Computed density and volume per atom for crystals that contain sulfur

Calculations with PBEsol in VASP were carried out for 7 crystals that contain sulfur. The resulting density and volume per atom are summarized in the table. Unlike the other quantities, the mean atomic mass was not calculated but derived from the formula.

| crystal | density (g/cm³) | volume per atom (Å³) | mean atomic mass (u) |
|---|---|---|---|
| Be8Se5S3 (I-4m2) | 3.7 | 15.86 | 35.20 |
| Zn3Be2Se4S (I-4m2) | 4.8 | 19.51 | 56.21 |
| Ag6AsPS8 (Pm) | 4.9 | 21.17 | 63.10 |
| PdAsS (P2_13) | 6.8 | 17.34 | 71.13 |
| Ta2S5 (Cmmm) | 5.2 | 23.83 | 74.60 |
| WS2 (I-42d) | 6.5 | 21.10 | 82.65 |
| Hg6SeS5 (P-4m2) | 7.7 | 26.09 | 120.23 |

The largest volume per atom in the table is found for Hg6SeS5 (26.09 Å³), and the smallest volume per atom for Be8Se5S3 (15.86 Å³). A broad positive relation between volume per atom and mean atomic mass is seen: the crystals with a larger volume per atom mostly show a higher mean atomic mass. An exception to this tendency is provided by Zn3Be2Se4S and PdAsS: Zn3Be2Se4S has the larger volume per atom of the two (19.51 Å³ against 17.34 Å³), yet its mean atomic mass (56.21 u) is lower than that of PdAsS (71.13 u).